## Calculated elastic constant C33, Poisson's ratio and mean nearest-neighbour distance for crystals of space group P3m1 that contain sulfur

This brief collects calculated values of elastic constant C33, Poisson's ratio and mean nearest-neighbour distance for 15 crystals of space group P3m1 that contain sulfur. All calculations were done with PBEsol in GPAW 26.7.0.

```
crystal      C33 (GPa)  Poisson's ratio  mean nearest-neighbour distance (Å)
CdSiCS           329.7             0.28                                2.082
AgGaS2           194.7             0.36                                2.430
Zn3BeSeS3        161.6             0.30                                2.278
Zn3CdS4          140.9             0.33                                2.341
Zn2TeS           121.7             0.31                                2.399
ZnHgSeS          119.3             0.35                                2.455
Zn2HgTeS2        115.7             0.37                                2.431
MgZnSeS          110.2             0.34                                2.417
Zn3Cd3Se5S       109.8             0.35                                2.485
Mg3Zn3Se2S4      105.3             0.34                                2.391
Cd2HgS3           94.1             0.37                                2.527
MgCd2SeS2         89.0             0.36                                2.503
ZnHg2Te2S         87.2             0.35                                2.571
Cd2HgTeS2         85.0             0.37                                2.575
Ge2SnSe2S         58.3             0.23                                2.706
```

Crystals with a larger mean nearest-neighbour distance tend to have a lower elastic constant C33. Compare ZnHgSeS with Mg3Zn3Se2S4: the mean nearest-neighbour distance is 2.455 Å for ZnHgSeS and 2.391 Å for Mg3Zn3Se2S4, so ZnHgSeS has the larger mean nearest-neighbour distance. Its elastic constant C33, however, is higher, 119.3 GPa against 105.3 GPa.

Whether every crystal here can be made is beyond what these calculations show. Some of them exist only on paper.